## The lattice parameter a, density and density of states near the Fermi level of crystals of space group Amm2 that contain carbon

Using the unnamed code with r2SCAN, the lattice parameter a, density and density of states near the Fermi level were calculated for 10 crystals of space group Amm2 that contain carbon, and the table below gives the values. Unlike the other columns, the mean atomic mass is not calculated but follows directly from the formula.

| crystal | mean atomic mass (u) | a (Å) | density (g/cm³) | DOS within 0.2 eV of the Fermi level (states/eV per atom) |
|---|---|---|---|---|
| Nb6BC3 | 60.43 | 3.2257 | 8.2 | 0.398 |
| Zr3HfCN3 | 63.27 | 3.2499 | 8.6 | 0.258 |
| ZrNb3CN3 | 53.00 | 3.1757 | 7.8 | 0.285 |
| Nb3CN2 | 53.12 | 2.9242 | 7.5 | 0.234 |
| Ti6BC3 | 33.40 | 3.1289 | 5.1 | 0.797 |
| Ta3CN2 | 97.15 | 2.9231 | 13.9 | 0.208 |
| HfTi3CN3 | 47.02 | 3.0677 | 7.6 | 0.339 |
| TiW2CN2 | 75.93 | 2.8094 | 12.4 | 0.051 |
| V3CN2 | 32.14 | 2.6877 | 5.7 | 0.262 |
| ZrHf3CN3 | 85.09 | 3.2295 | 11.8 | 0.254 |

In most cases, a crystal with a higher density of states near the Fermi level has a lower mean atomic mass. An exception to the tendency is found in Nb6BC3 and V3CN2, where the density of states near the Fermi level is higher for Nb6BC3 (0.398 states/eV per atom versus 0.262 states/eV per atom) while the mean atomic mass of Nb6BC3 is higher (60.43 u versus 32.14 u).

Zr3HfCN3 and V3CN2 have nearly the same density of states near the Fermi level, 0.258 states/eV per atom and 0.262 states/eV per atom, but clearly different mean atomic mass, 63.27 u and 32.14 u. Replacing one element by the next one down its group, as in V3CN2 0.262 states/eV per atom, Nb3CN2 0.234 states/eV per atom, Ta3CN2 0.208 states/eV per atom, lowers the density of states near the Fermi level at each step.